The table below holds band gap and ionisation energy for 17 films with (110) faces. All values were calculated with PBE using Quantum ESPRESSO.

```
crystal        crystal structure                    film  band gap (eV)  ionisation energy (eV)
Ca3BN3(110)               P4/mmm                   5.1 Å           0.90                     2.9
In2BiSb(110)                   –  9 Å, Bi at the surface           0.52                     4.2
SnPbTe2(110)              P4/mmm                  16.2 Å           0.35                     4.2
AlN(110)               rock salt                  10.1 Å           1.03                     4.6
InSb(110)            zinc blende                   9.3 Å           0.71                     4.6
Mg3ZnO4(110)              P4/mmm                  10.7 Å           2.39                     4.9
InAs(110)            zinc blende                   6.5 Å           0.53                     4.9
GaAs(110)            zinc blende                  12.2 Å           0.87                     4.9
InN(110)             zinc blende                  16.1 Å           0.25                     5.1
SnS(110)                    Pnma                   3.8 Å           1.04                     5.3
K6BrCl5(110)                P2/m                  11.8 Å           3.34                     5.3
CdS(110)             zinc blende                  12.5 Å           1.47                     6.0
SnO2(110)                      –  7 Å, Sn at the surface           1.48                     6.8
V2Cd2O7(110)                C2/m                  11.1 Å           2.62                     7.2
In2Ge2O7(110)               C2/m                  15.9 Å           1.47                     7.4
NbBO4(110)              I4_1/amd                   4.4 Å           2.47                     7.8
SnSiO4(110)             I4_1/amd                   9.3 Å           1.77                     7.9
```

Crystals with a larger band gap mostly have a higher ionisation energy as well. Ca3BN3(110) vs InN(110): the band gap of Ca3BN3(110) is larger (0.90 eV vs 0.25 eV), its ionisation energy lower (2.9 eV vs 5.1 eV). Contrary to the trend. Of all entries, SnSiO4(110) has the highest ionisation energy and Ca3BN3(110) the lowest (7.9 eV and 2.9 eV).